The table below lists the defect formation energy and maximum shift of a host atom of 9 point defects in crystals that contain tungsten, all calculated with PBEsol in VASP.

| crystal | crystal structure | defect | defect formation energy (eV) | max. shift of a host atom (Å) |
|---|---|---|---|---|
| W3TeS5 | – | W vacancy (next to 6 S), sheet, cell of 26 atoms | 6.8 | 0.2 |
| W2C | P-31m | W interstitial, cell of 28 atoms | 6.8 | 1.5 |
| TaW6Mo | R-3m | Mo vacancy, cell of 31 atoms | 4.2 | 0.0 |
| Ru6WMo | P-6m2 | W-on-Ru antisite (site 2 of 2), cell of 24 atoms | 0.5 | 0.1 |
| Rb2WCl6 | Fm-3m | W vacancy, cell of 35 atoms | 2.9 | 0.5 |
| Ta2Al12WMo | Pmmm | O interstitial, cell of 33 atoms | -1.6 | 0.2 |
| ReWO6 | P4/mmm | W vacancy, cell of 31 atoms | 15.7 | 0.1 |
| WSiGe | P4/nmm | O interstitial, cell of 25 atoms | 4.4 | 0.2 |
| W2B | I4/mcm | N interstitial, cell of 25 atoms | 2.1 | 0.3 |

The defect formation energy ranges from -1.6 eV for the O interstitial in Ta2Al12WMo up to 15.7 eV for the W vacancy in ReWO6. Do not look for a trend between the defect formation energy and the maximum shift of a host atom here, because the table does not show one. Averaged over the 3 crystals that contain molybdenum, the defect formation energy is 1.0 eV, compared with 6.5 eV for the remaining ones. The defect energies refer to neutral defects, with atoms exchanged with the pure elements.